# Band gaps of crystals of space group P1 that contain aluminium

This table reports the band gaps of 9 crystals of space group P1 that contain aluminium, calculated with PBEsol using VASP 6.6.1. The mean atomic mass is not a calculated result but follows directly from the chemical formula.

| crystal | mean atomic mass (u) | band gap (eV) |
|---|---|---|
| GaAlN2 | 31.2 | 2.94 |
| Al | 27.0 | 0.00 |
| Al3InN4 | 31.5 | 2.32 |
| AlGa3P4 | 45.0 | 1.43 |
| ScAl3N4 | 22.7 | 3.38 |
| Al2O3 | 20.4 | 3.94 |
| TiAl3 | 32.2 | 0.00 |
| Al2Cu | 39.2 | 0.00 |
| Al7GaO12 | 22.5 | 5.32 |

In most cases, a larger band gap goes together with a lower mean atomic mass. One deviation concerns Al3InN4 and Al, where the band gap is larger for Al3InN4 (2.32 eV, compared with 0.00 eV for Al) but the mean atomic mass of Al3InN4 (31.5 u) is higher than that of Al (27.0 u). A further counterexample is given by AlGa3P4 relative to TiAl3. Here the larger band gap belongs to AlGa3P4 (1.43 eV vs. 0.00 eV), and yet AlGa3P4 has a higher mean atomic mass, 45.0 u as opposed to 32.2 u.